## Ionisation energy, electron affinity and minimum direct gap in a set of films with (110) faces

What follows is a table of 7 films with (110) faces with their ionisation energy, electron affinity and minimum direct gap. None of the values is measured. All were calculated at the revPBE+D3(BJ) level using CP2K. The crystal structures were relaxed beforehand with PBE.

| crystal | crystal structure | film | ionisation energy (eV) | electron affinity (eV) | minimum direct gap (eV) |
|---|---|---|---|---|---|
| KNaGeF6(110) | F-43m | 11.7 Å | 8.2 | 2.9 | 5.26 |
| SnSiO4(110) | C222_1 | 5.3 Å | 8.4 | 5.8 | 2.68 |
| Na2Te(110) | antifluorite | 15.5 Å | 4.6 | 2.4 | 2.22 |
| Sr3Ca6BiSb2P3(110) | – | 9 Å, Sb at the surface | 3.5 | 3.1 | 0.87 |
| SrCa2BiP(110) | – | 9 Å, Bi at the surface | 3.5 | 3.3 | 0.73 |
| InAs(110) | zinc blende | 10.9 Å | 4.8 | 4.2 | 0.64 |
| Sr3Ca6BiAs2P3(110) | – | 9 Å, As at the surface | 3.3 | 3.1 | 0.46 |

If we compare the ionisation energy with the minimum direct gap, we find that the two rise together for the most part. One exception is InAs(110) compared with Sr3Ca6BiSb2P3(110). Although the ionisation energy of InAs(110) is higher, at 4.8 eV against 3.5 eV, its minimum direct gap of 0.64 eV is smaller than the 0.87 eV of Sr3Ca6BiSb2P3(110). Averaged over the 3 crystals that contain calcium, the minimum direct gap comes to 0.69 eV. For the remaining crystals the mean is 2.70 eV.